### Point defects in crystals that contain selenium: outward shift of the neighbours, maximum shift of a host atom, defect formation energy and gap between filled and empty levels

I run PBE+D3(BJ) calculations in VASP for 8 point defects in crystals that contain selenium, and the table shows the resulting outward shift of the neighbours, maximum shift of a host atom, defect formation energy and gap between filled and empty levels.

```json
[
  {"crystal": "ZrHf2Se2S4", "crystal structure": "C2/m", "defect": "S-on-Se antisite, cell of 27 atoms", "mean outward shift of neighbours (Å)": 0.0, "max. shift of a host atom (Å)": 0.0, "defect formation energy (eV)": -0.53, "gap between filled and empty levels (eV)": 0.62},
  {"crystal": "Hf3Se2S4", "crystal structure": "P3m1", "defect": "Se-on-S antisite (site 3 of 4), cell of 36 atoms", "mean outward shift of neighbours (Å)": 0.0, "max. shift of a host atom (Å)": 0.0, "defect formation energy (eV)": 0.57, "gap between filled and empty levels (eV)": 0.40},
  {"crystal": "Mo2Te2SeS", "crystal structure": "P3m1", "defect": "Se-on-Te antisite (site 1 of 2), cell of 24 atoms", "mean outward shift of neighbours (Å)": 0.0, "max. shift of a host atom (Å)": 0.0, "defect formation energy (eV)": -0.74, "gap between filled and empty levels (eV)": 0.17},
  {"crystal": "ZrHfSe4", "crystal structure": "P-3m1", "defect": "Hf-on-Zr antisite, +1.5% biaxial strain in the (0001) plane, cell of 24 atoms", "mean outward shift of neighbours (Å)": 0.0, "max. shift of a host atom (Å)": 0.0, "defect formation energy (eV)": 0.03, "gap between filled and empty levels (eV)": 0.17},
  {"crystal": "W2SeS3", "crystal structure": "Pmn2_1", "defect": "W vacancy (next to 3 S and 3 Se), cell of 23 atoms", "mean outward shift of neighbours (Å)": 0.0, "max. shift of a host atom (Å)": 0.5, "defect formation energy (eV)": 5.24, "gap between filled and empty levels (eV)": 0.04},
  {"crystal": "W2Mo2Se3S5", "crystal structure": "Pm", "defect": "S-on-Mo antisite (next to 5 S and 1 Se), cell of 24 atoms", "mean outward shift of neighbours (Å)": 0.0, "max. shift of a host atom (Å)": 0.1, "defect formation energy (eV)": 5.59, "gap between filled and empty levels (eV)": 0.00},
  {"crystal": "W2TeSe3", "crystal structure": "P3m1", "defect": "Se-on-W antisite (next to 6 Se), cell of 24 atoms", "mean outward shift of neighbours (Å)": 0.1, "max. shift of a host atom (Å)": 0.2, "defect formation energy (eV)": 4.40, "gap between filled and empty levels (eV)": 0.00},
  {"crystal": "In4TeSe2S", "crystal structure": "P3m1", "defect": "Se-on-In antisite (site 3 of 4), cell of 32 atoms", "mean outward shift of neighbours (Å)": 0.2, "max. shift of a host atom (Å)": 1.6, "defect formation energy (eV)": 1.24, "gap between filled and empty levels (eV)": 0.00}
]
```

The defect formation energy is highest for the S-on-Mo antisite in W2Mo2Se3S5, at 5.59 eV, and lowest for the Se-on-Te antisite in Mo2Te2SeS, at -0.74 eV. I see a tendency for the defect formation energy to be lower in crystals whose gap between filled and empty levels is larger.

Against this tendency, the W vacancy in W2SeS3 has a larger gap between filled and empty levels than the Se-on-In antisite in In4TeSe2S (0.04 eV against 0.00 eV) and yet a higher defect formation energy (5.24 eV against 1.24 eV). Of the crystals in the table, 3 contain tungsten. Their mean defect formation energy is 5.08 eV, against 0.11 eV for the others. These are neutral defects, and the energies count atoms as exchanged with the pure elements.